Calculations with PBEsol in SIESTA gave the work function and density of states near the Fermi level shown here for 10 films that contain nitrogen. All structures had been relaxed with PBE before these calculations.

| crystal | crystal structure | film | work function (eV) | DOS within 0.2 eV of the Fermi level (states/eV per atom) |
|---|---|---|---|---|
| AlW2N(10-10) | P6_3/mmc | 4.9 Å | 4.4 | 0.774 |
| WMoN2(100) | Pnnm | 9.9 Å | 4.3 | 0.456 |
| MgRuN2(11-20) | R3m | 4.9 Å | 3.9 | 0.764 |
| TaNbCN(100) | Imm2 | 6.0 Å | 3.9 | 0.612 |
| Hf4CN(100) | Cmmm | 7.6 Å | 3.2 | 0.822 |
| Ti2NbN3(001) | I4/mmm | 12.9 Å | 3.1 | 0.475 |
| TiTaN(100) | Cmmm | 14.0 Å | 3.0 | 0.683 |
| Ti3NbN4(110) | P4/mmm | 8.6 Å | 2.9 | 0.448 |
| ZrHf2CN2(001) | I4/mmm | 13.9 Å | 2.5 | 0.253 |
| ZrTiN2(110) | P4/mmm | 4.4 Å | 2.0 | 0.446 |

A higher density of states near the Fermi level mostly goes with a larger work function in this set. The tendency does not hold in every case. Compare Hf4CN(100) and WMoN2(100): the former has the higher density of states near the Fermi level (0.822 states/eV per atom against 0.456 states/eV per atom), but its work function is smaller (3.2 eV against 4.3 eV).

Of all entries, AlW2N(10-10) has the largest work function, 4.4 eV, and ZrTiN2(110) the smallest work function, 2.0 eV. WMoN2(100) and Ti3NbN4(110) have nearly the same density of states near the Fermi level (0.456 states/eV per atom and 0.448 states/eV per atom), but their work function differs clearly: 4.3 eV and 2.9 eV. Averaged over the 4 crystals that contain titanium, the work function is 2.8 eV. Over the others it is 3.7 eV.